**Crystals of three elements: mean nearest-neighbour distance, maximum zone-centre phonon frequency without LO shift and minimum optical phonon frequency**

Listed are 15 crystals of three elements with their mean nearest-neighbour distance, maximum zone-centre phonon frequency without LO shift and minimum optical phonon frequency, all computed at the PET-OMAD-S level in UPET.

\begin{tabular}{lrrr}
\hline
crystal & mean nearest-neighbour distance (Å) & max. phonon at Γ, no LO shift (cm⁻¹) & min. optical phonon at Γ (cm⁻¹) \\
\hline
In3Au2Bi (R3m) & 2.848 & 124.89 & 29.7 \\
TaNb2C3 (Immm) & 2.212 & 641.27 & 101.4 \\
CuPd3Sn2 (Immm) & 2.661 & 196.03 & 48.8 \\
Al2CuAg (P-3m1) & 2.492 & 274.12 & 106.7 \\
Cd4HgS5 (P6\_3mc) & 2.526 & 293.37 & 14.0 \\
Ga5Bi3P2 (Imm2) & 2.499 & 328.04 & 28.2 \\
Zn7Te6Se (R-3m) & 2.784 & 153.49 & -48.7 \\
TiZnIr2 (Heusler) & 2.620 & 246.49 & 165.5 \\
PdPtS2 (Pmm2) & 2.305 & 443.47 & 35.6 \\
Al2AsP (P2\_13) & 2.374 & 412.42 & 84.4 \\
MoPbS4 (Cmmm) & 2.425 & 356.55 & -97.2 \\
Sn2SeS (R-3m) & 2.901 & 172.57 & 30.7 \\
LaY4Mg5 (P4/mmm) & 3.268 & 221.84 & 51.1 \\
Si3Ge3N8 (P-6) & 1.766 & 968.85 & 86.0 \\
Zr3Si3N8 (P31c) & 1.823 & 932.89 & 74.2 \\
\hline
\end{tabular}

As a rule, the mean nearest-neighbour distance is smaller where the maximum zone-centre phonon frequency without LO shift is higher. Against this, LaY4Mg5 has a higher maximum zone-centre phonon frequency without LO shift than Zn7Te6Se (221.84 cm⁻¹ against 153.49 cm⁻¹) but a larger mean nearest-neighbour distance (3.268 Å against 2.784 Å). The largest mean nearest-neighbour distance belongs to LaY4Mg5 (3.268 Å), the smallest mean nearest-neighbour distance to Si3Ge3N8 (1.766 Å).

The table gives imaginary phonon frequencies as negative numbers. Any such value means the structure is not stable in this form.